For 8 point defects in crystals that contain tellurium, the following table gives the gap between filled and empty levels and defect formation energy. These values come from calculations with PBEsol, carried out in Quantum ESPRESSO.

```
crystal	crystal structure	defect	gap between filled and empty levels (eV)	defect formation energy (eV)
Zn6TeSe3S2	P3m1	Se vacancy (site 1 of 3), cell of 35 atoms	0.36	3.50
CdTe	zinc blende	Cd interstitial, cell of 33 atoms	0.14	2.47
Zn3Hg3TeSe5	P3m1	Hg vacancy (next to 1 Se and 3 Te), cell of 35 atoms	0.00	0.27
MoTe2	–	Mo vacancy, sheet, cell of 35 atoms	0.00	3.13
MgHg2Te3	P3m1	Hg-on-Mg antisite, cell of 24 atoms	0.00	1.37
LaAsTe	Pnma	As-on-Te antisite, cell of 24 atoms	0.00	1.31
Pb5Te2Se3	R-3m	Cu interstitial, cell of 31 atoms	0.00	1.10
Ge3TeSeS	P3m1	Ge-on-S antisite, cell of 24 atoms	0.00	1.32
```

The defect formation energy ranges from 0.27 eV for the Hg vacancy in Zn3Hg3TeSe5 up to 3.50 eV for the Se vacancy in Zn6TeSe3S2, so these two crystals mark the lowest and the highest defect formation energy in the table. A general trend links the two properties, in that a larger gap between filled and empty levels usually comes with a higher defect formation energy. A counterexample is provided by the Cd interstitial in CdTe, whose gap between filled and empty levels of 0.14 eV is larger than the 0.00 eV of the Mo vacancy in MoTe2, while its defect formation energy (2.47 eV) is nevertheless lower than the 3.13 eV of the Mo vacancy in MoTe2.

The defect energies refer to neutral defects, with atoms exchanged with the pure elements.